For this exercise we take 9 films with (010) faces and tabulate their work function and density of states near the Fermi level. Every value was calculated with PBE, using CP2K. All geometries were taken from earlier relaxations with PBEsol.

```
crystal,crystal structure,film,work function (eV),DOS within 0.2 eV of the Fermi level (states/eV per atom)
RhWS2O2(010),Cmmm,8.0 Å,5.4,0.63
InSn(010),C2/m,6.8 Å,4.0,0.48
TaNb(010),Cmmm,18.6 Å,4.8,1.26
ZrHfCN(010),P2_1/m,8.1 Å,3.2,0.25
TiW4(010),Fmmm,4.5 Å,4.6,1.53
Ta2VC3(010),C2/c,9.3 Å,4.2,0.41
NiPtGe2(010),Pmc2_1,17.9 Å,4.6,0.44
NaHfGa8(010),C2/m,9.0 Å,3.8,0.38
Pt3Ge(010),C2/m,3.9 Å,5.2,0.80
```

As a general tendency, where the density of states near the Fermi level is higher, the work function is larger too. Compare TiW4(010) with RhWS2O2(010): TiW4(010) has the higher density of states near the Fermi level, 1.53 states/eV per atom as against 0.63 states/eV per atom, and yet its work function (4.6 eV) is smaller than that of RhWS2O2(010) (5.4 eV).